We calculate the formation energy, volume per atom and density of 12 crystals that contain tellurium with rVV10, using the unnamed plane-wave code, and collect the values in the table below. We take the mean atomic mass from the formula, not from the calculations.

| crystal | formation energy (eV/atom) | volume per atom (Å³) | density (g/cm³) | mean atomic mass (u) |
|---|---|---|---|---|
| ZrMoTe4 (P2/m) | -0.384 | 28.31 | 6.8 | 116 |
| Mg2Bi2Te5 (P-3m1) | -0.379 | 35.33 | 5.8 | 123 |
| Nb2TeSe (P3m1) | -0.126 | 21.88 | 7.4 | 98 |
| HfMoTe2Se2 (P3m1) | -0.542 | 26.02 | 7.3 | 115 |
| MoTe2 (R3m) | -0.177 | 26.66 | 7.3 | 117 |
| W2TeS3 (P3m1) | -0.611 | 20.34 | 8.0 | 99 |
| TeH6C8 (P2_1) | 0.002 | 11.65 | 2.2 | 15 |
| Hf2Te3S (C2/m) | -0.967 | 30.62 | 7.0 | 129 |
| Zr3WTe8 (P-6m2) | -0.504 | 30.42 | 6.7 | 123 |
| HfTeS (P3m1) | -1.202 | 26.83 | 7.0 | 113 |
| Ta2Nb2Te3Se2S3 (P3m1) | -0.705 | 23.69 | 6.9 | 99 |
| ZrSnTe2S2 (P-6m2) | -0.458 | 27.05 | 5.4 | 88 |

TeH6C8 marks the lower end of the volume per atom values with 11.65 Å³, and Mg2Bi2Te5 the upper end with 35.33 Å³. A larger volume per atom tends to go with a higher mean atomic mass in this table. The tendency does not hold between ZrSnTe2S2 and HfMoTe2Se2: the volume per atom is 27.05 Å³ for ZrSnTe2S2 and 26.02 Å³ for HfMoTe2Se2, but the mean atomic mass is 88 u for ZrSnTe2S2 and 115 u for HfMoTe2Se2, so ZrSnTe2S2 has the lower mean atomic mass.